### Elastic constant C33 and lattice parameter a of crystals of space group P3m1 that contain hydrogen

Calculated elastic constant C33 and lattice parameter a of 12 crystals of space group P3m1 that contain hydrogen are given below. Method: PBEsol. Program: Quantum ESPRESSO.

```
crystal  C33 (GPa)  a (Å)
CaGaSiH       69.6   4.05
CaGaGeH       71.1   4.10
CaAlSiH       55.0   4.12
SrGaSiH       66.4   4.15
SrGaGeH       65.4   4.20
SrAlSiH       59.8   4.20
SrAlGeH       60.8   4.23
BaAlSiH       64.5   4.30
BaGaGeH       62.7   4.31
BaAlGeH       63.2   4.33
SrGaSnH       53.5   4.42
BaGaSnH       49.5   4.53
```

Crystals with a higher elastic constant C33 mostly have a smaller lattice parameter a. BaAlSiH and CaAlSiH depart from this. The elastic constant C33 of BaAlSiH is higher (64.5 GPa against 55.0 GPa), but its lattice parameter a is larger (4.30 Å against 4.12 Å). The lattice parameter a of BaGaSnH, 4.53 Å, is the largest in the table. That of CaGaSiH, 4.05 Å, is the smallest. Mean lattice parameter a: 4.09 Å for the 3 crystals that contain calcium, 4.30 Å for the rest.